Below are volumes per atom of 9 crystals of space group Imm2. The values come from vdW-DF-C09 calculations run in SIESTA 5.4.2. Mean atomic mass follows directly from composition and needs no calculation.

| crystal | volume per atom (Å³) | mean atomic mass (u) |
|---|---|---|
| TiReMo2S8 | 17.352 | 57 |
| HfTiNbN3 | 10.560 | 60 |
| Sr2OsS2O2 | 18.080 | 66 |
| BaSrHf2O6 | 14.016 | 68 |
| Li2SiTe3 | 29.452 | 71 |
| Li2GeTe3 | 30.391 | 78 |
| Li2SnTe3 | 32.342 | 86 |
| AlGa2Sb3 | 29.476 | 89 |
| ZnCd4Te5 | 33.342 | 115 |

Crystals with a larger volume per atom mostly have a higher mean atomic mass as well. TiReMo2S8 and HfTiNbN3 break the pattern. Volume per atom: 17.352 Å³ for TiReMo2S8, 10.560 Å³ for HfTiNbN3. Mean atomic mass: 57 u for TiReMo2S8, 60 u for HfTiNbN3, so the mean atomic mass of TiReMo2S8 is lower. Mean volume per atom: 31.382 Å³ for the 4 crystals that contain tellurium, 17.897 Å³ for the rest.